All entries in the table come from PET-OMAD-S calculations in UPET 0.3.1 and give the elastic constant C11 and lattice parameter a of 15 crystals with the rock-salt structure.

\begin{tabular}{lrr}
\hline
crystal & C11 (GPa) & a (Å) \\
\hline
TaB & 553.05 & 4.5688 \\
LuN & 332.63 & 4.6640 \\
SnC & 270.74 & 4.7421 \\
ZnS & 151.11 & 5.0181 \\
ScS & 267.57 & 5.1449 \\
TaAs & 332.61 & 5.2151 \\
MgSe & 124.71 & 5.4465 \\
BaO & 132.56 & 5.5102 \\
PbS & 136.15 & 5.9051 \\
AgI & 69.29 & 5.9862 \\
LuTe & 147.46 & 6.0104 \\
SnTe & 123.75 & 6.2805 \\
TlI & 43.93 & 6.8724 \\
CsCl & 33.12 & 6.8890 \\
RbI & 25.89 & 7.2947 \\
\hline
\end{tabular}

The lattice parameter a is usually smaller where the elastic constant C11 is higher. Exceptions exist. One is LuTe, whose elastic constant C11 of 147.46 GPa is higher than the 124.71 GPa of MgSe, while its lattice parameter a of 6.0104 Å is larger than the 5.4465 Å of MgSe. TaB has the highest elastic constant C11 (553.05 GPa) and RbI the lowest elastic constant C11 (25.89 GPa). The mean elastic constant C11 is 46.37 GPa among the 3 crystals that contain iodine and 217.12 GPa among the rest.